**Crystals of two elements: density, band gap and mean nearest-neighbour distance**

The table lists density, band gap and mean nearest-neighbour distance for 11 crystals of two elements, calculated with PBE+D3+SOC in SIESTA. The mean atomic mass depends only on the formula of a crystal and is therefore not part of the calculated results.

```
crystal     structure  density (g/cm³)  band gap (eV)  mean atomic mass (u)  mean nearest-neighbour distance (Å)
TeI2           rutile              4.6          0.184                   127                                 3.06
AlN       zinc blende              3.2          3.289                    20                                 1.90
KCl         rock salt              1.9          5.046                    37                                 3.20
CdBr2          P6_3mc              5.2          2.772                    91                                 2.81
K2Se     antifluorite              2.3          2.122                    52                                 3.33
AlSb      zinc blende              4.1          1.103                    74                                 2.69
AlAs      zinc blende              3.6          1.444                    51                                 2.48
CdI2           P6_3mc              5.6          1.938                   122                                 3.02
CdCl2          P6_3mc              4.0          3.529                    61                                 2.67
AlP       zinc blende              2.3          1.542                    29                                 2.38
CsCl        rock salt              3.1          4.772                    84                                 3.55
```

There is a general tendency for a higher mean atomic mass to go with a higher density. A departure from this pattern is seen for K2Se and AlN. Their mean atomic masses are 52 u and 20 u, so K2Se has the higher mean atomic mass, but the densities are 2.3 g/cm³ and 3.2 g/cm³, so the density of K2Se is lower.

Density equals mean atomic mass over volume per atom. The atoms of K2Se are heavier than those of AlN, but they also take up more room, 37.812 Å³ compared with 10.565 Å³, and this is what makes K2Se the less dense crystal. The comparison of CsCl with AlAs also runs against the tendency. The mean atomic mass of CsCl is higher (84 u versus 51 u), but its density is lower (3.1 g/cm³ versus 3.6 g/cm³). The lower density of CsCl compared with AlAs comes entirely from the space its atoms occupy. Its volume per atom is 44.562 Å³, while that of AlAs is 23.378 Å³, and this difference is large enough to offset the heavier atoms of CsCl. The 3 crystals that contain cadmium have a mean density of 4.9 g/cm³, compared with 3.1 g/cm³ for the others. With PBE+D3+SOC, calculated band gaps tend to be smaller than measured values.